This table holds calculated values of the minimum direct gap and mean nearest-neighbour distance for 11 sheets that contain indium. All calculations used LDA and were run in SIESTA.

```json
[
  {"crystal": "InSb3Te6", "form": "2 layers", "minimum direct gap (eV)": 0.469, "mean nearest-neighbour distance (Å)": 2.98},
  {"crystal": "GaInTeSe", "form": "2 layers", "minimum direct gap (eV)": 0.900, "mean nearest-neighbour distance (Å)": 2.60},
  {"crystal": "InSbTe2Se", "form": "single layer", "minimum direct gap (eV)": 0.933, "mean nearest-neighbour distance (Å)": 2.89},
  {"crystal": "InBiTe3", "form": "single layer", "minimum direct gap (eV)": 0.968, "mean nearest-neighbour distance (Å)": 2.98},
  {"crystal": "InTe", "form": "turned 180°, Te over a hollow", "minimum direct gap (eV)": 0.994, "mean nearest-neighbour distance (Å)": 2.79},
  {"crystal": "In2S3", "form": "single layer", "minimum direct gap (eV)": 1.110, "mean nearest-neighbour distance (Å)": 2.56},
  {"crystal": "GaInTe2", "form": "single layer", "minimum direct gap (eV)": 1.450, "mean nearest-neighbour distance (Å)": 2.66},
  {"crystal": "Ga2In2SeS3", "form": "2 layers", "minimum direct gap (eV)": 1.570, "mean nearest-neighbour distance (Å)": 2.39},
  {"crystal": "GaInSe2", "form": "single layer", "minimum direct gap (eV)": 1.738, "mean nearest-neighbour distance (Å)": 2.55},
  {"crystal": "ScInSe3", "form": "single layer", "minimum direct gap (eV)": 2.035, "mean nearest-neighbour distance (Å)": 2.64},
  {"crystal": "GaInS2", "form": "single layer", "minimum direct gap (eV)": 2.335, "mean nearest-neighbour distance (Å)": 2.42}
]
```

In most cases, the crystal with the larger mean nearest-neighbour distance has the smaller minimum direct gap. Compare InTe and GaInTeSe: InTe has a larger mean nearest-neighbour distance, 2.79 Å against 2.60 Å, and still its minimum direct gap of 0.994 eV is larger than the 0.900 eV of GaInTeSe.